# Table of maximum gap near the Fermi level, change in volume per atom and distance to the site's neighbours for point defects in crystals that contain oxygen

Here is what I got for 8 point defects in crystals that contain oxygen. The table lists their maximum gap near the Fermi level, change in volume per atom and distance to the site's neighbours, all calculated with r2SCAN+D3(BJ)-ATM in the unnamed code.

```
crystal  crystal structure                      defect  max. gap near the Fermi level (eV)  change in volume (%)  mean distance to neighbours (Å)
LaTaO4              Cmc2_1                    6.25% Se                                2.81                   5.1                           2.5453
MgSb2O6           P4_2/mnm   F-doped, cell of 36 atoms                                1.79                   2.2                           2.1513
Ta2O5                 Pmmn                     2.5% As                                1.14                   1.8                           2.3916
ZnAl2O4             spinel  Cd-doped, cell of 56 atoms                                4.58                   1.4                           2.0755
ZnGa2O4             spinel  Cd-doped, cell of 56 atoms                                3.13                   1.3                           2.1081
GaAgO2              Pna2_1  Ge-doped, cell of 32 atoms                                0.59                   0.6                           1.7623
CaMoO4              I4_1/a  Ta-doped, cell of 48 atoms                                3.51                   0.0                           1.8639
GaInO3            P6_3/mmc                    12.5% Al                                2.34                  -0.7                           1.8743
```

The change in volume per atom tells you little about the maximum gap near the Fermi level in this table. I don't see a consistent pattern. Cd-doped ZnAl2O4 has the largest maximum gap near the Fermi level in the table at 4.58 eV, and Ge-doped GaAgO2 has the smallest maximum gap near the Fermi level at 0.59 eV.